The following table collects the calculated minimum direct gap, effective electron mass and effective hole mass of 17 crystals that contain tin. The calculations were carried out in VASP at the PBE level. The mean atomic mass is determined by the formula alone and requires no calculation.

| crystal | minimum direct gap (eV) | electron mass (mₑ) | mean atomic mass (u) | hole mass (mₑ) |
|---|---|---|---|---|
| SrMg2SnH8 (P-3m1) | 1.9 | 0.4 | 21.9 | 0.69 |
| Si3SnO8 (P3m1) | 3.1 | 0.8 | 27.6 | 2.18 |
| Mg4Zr2SiSnN8 (P1) | 2.6 | 0.4 | 33.7 | 2.26 |
| TiGe2SnO6 (R3m) | 1.8 | 1.3 | 40.8 | 2.22 |
| SiSn3O8 (P2/m) | 1.1 | 0.2 | 42.7 | 1.68 |
| Zn4SiGeSn2N8 (P1) | 1.1 | 0.1 | 44.5 | 0.42 |
| HfZn4SnO8 (P2/m) | 1.6 | 0.2 | 49.1 | 1.22 |
| SnO2 (Pa-3) | 0.6 | 0.1 | 50.2 | 2.73 |
| V4Co4Si3Sn (P-43m) | 0.8 | 0.4 | 53.5 | 1.73 |
| HfSn3O8 (P2/m) | 1.3 | 0.2 | 55.2 | 1.58 |
| MgSn2PbO6 (R3) | 2.2 | 0.7 | 56.5 | 1.95 |
| Sr2HfSnO6 (Fm-3m) | 3.8 | 0.3 | 56.8 | 1.21 |
| Hf2Sn3O10 (R-3m) | 1.7 | 0.3 | 58.2 | 1.50 |
| Hf2SnN4 (Imma) | 1.7 | 0.3 | 76.0 | 0.57 |
| Zn4SnTeSe4 (R3m) | 0.7 | 0.1 | 82.4 | 0.32 |
| Cs2SnPbBr3Cl3 (Pm) | 1.4 | 0.2 | 93.8 | 0.21 |
| Ge6SnTe6Se (Cm) | 0.5 | 0.3 | 99.9 | 0.27 |

The largest minimum direct gap in the table belongs to Sr2HfSnO6, with 3.8 eV, and the smallest to Ge6SnTe6Se, with 0.5 eV. A larger minimum direct gap goes, as a rule, with a larger effective electron mass. A counterexample is provided by HfZn4SnO8 and V4Co4Si3Sn. The minimum direct gap is 1.6 eV for HfZn4SnO8 and 0.8 eV for V4Co4Si3Sn, so that of HfZn4SnO8 is larger. The effective electron mass is 0.2 mₑ for HfZn4SnO8 and 0.4 mₑ for V4Co4Si3Sn, so that of HfZn4SnO8 is smaller.